Listed below are 9 crystals of space group P4/mmm that contain fluorine together with their heat capacity at 300 K, linear thermal expansion coefficient at 300 K and longitudinal speed of sound. All values were calculated with PBEsol using VASP 6.6.1.

| crystal | isobaric heat capacity at 300 K (J/(K·mol of atoms)) | linear thermal expansion at 300 K (×10⁻⁶/K) | longitudinal speed of sound (km/s) |
|---|---|---|---|
| Cs2HF | 23.13 | 42.84 | 2.6 |
| K2HF | 21.89 | 38.11 | 4.6 |
| CsRbF2 | 25.68 | 36.83 | 3.2 |
| Na2HF | 20.46 | 34.40 | 5.7 |
| BaPbF4 | 24.78 | 25.86 | 4.0 |
| CaPbF4 | 23.76 | 21.34 | 4.6 |
| SrPbF4 | 23.99 | 20.57 | 4.3 |
| SrCaF4 | 23.01 | 18.96 | 5.8 |
| CaCdF4 | 22.86 | 17.96 | 5.5 |

For CsRbF2, a heat capacity at 300 K of 25.68 J/(K·mol of atoms) is calculated, which is the highest in the table. The lowest heat capacity at 300 K is that of Na2HF, 20.46 J/(K·mol of atoms). When the crystals are compared by heat capacity at 300 K, those with the higher values are mostly found to have a lower longitudinal speed of sound. BaPbF4 and Cs2HF go against this. Although the heat capacity at 300 K of BaPbF4 (24.78 J/(K·mol of atoms)) is higher than that of Cs2HF (23.13 J/(K·mol of atoms)), a higher longitudinal speed of sound is obtained for BaPbF4: 4.0 km/s against 2.6 km/s. A mean heat capacity at 300 K of 21.83 J/(K·mol of atoms) is found for the 3 crystals that contain hydrogen, compared with 24.01 J/(K·mol of atoms) for the rest.